Volume per atom and density of crystals of space group C2/m

Calculated values of volume per atom and density are reported here for 14 crystals of space group C2/m. They were obtained with UPET 0.3.1 at the PET-OMat-S level. We note that the mean atomic mass follows from the composition and was not computed.

```
crystal     mean atomic mass (u)  volume per atom (Å³)  density (g/cm³)
Au3BiTe4                   163.8                 28.12             9.67
W4Mo3                      146.2                 16.01            15.16
TaMnGe4                     87.7                 15.36             9.49
Sc2FeCoRh2                  68.4                 15.33             7.41
TiPt2SnS8                   67.8                 21.54             5.22
Zr2HfN3                     67.2                 11.98             9.31
Si3Sn2                      64.3                 25.85             4.13
Hf3SiO8                     57.6                 11.42             8.38
HfTiVN3                     53.2                 10.19             8.67
Al3Ag                       47.2                 16.90             4.64
ZnSnO3                      46.4                 12.79             6.03
Sc4AlInN6                   33.8                 11.30             4.97
Ti3SnO8                     32.5                 11.18             4.83
LiNiO2                      24.4                  8.59             4.72
```

On the whole, the volume per atom tends to be larger where the mean atomic mass is higher. TaMnGe4 and Si3Sn2 depart from this trend: TaMnGe4 has the higher mean atomic mass (87.7 u against 64.3 u), yet its volume per atom is smaller (15.36 Å³ against 25.85 Å³). TiPt2SnS8 (67.8 u) and Zr2HfN3 (67.2 u) differ little in mean atomic mass. Their volumes per atom, 21.54 Å³ and 11.98 Å³, are however clearly distinct. A mean volume per atom of 10.99 Å³ is found for the 4 crystals that contain oxygen, and a mean of 17.26 Å³ for all others.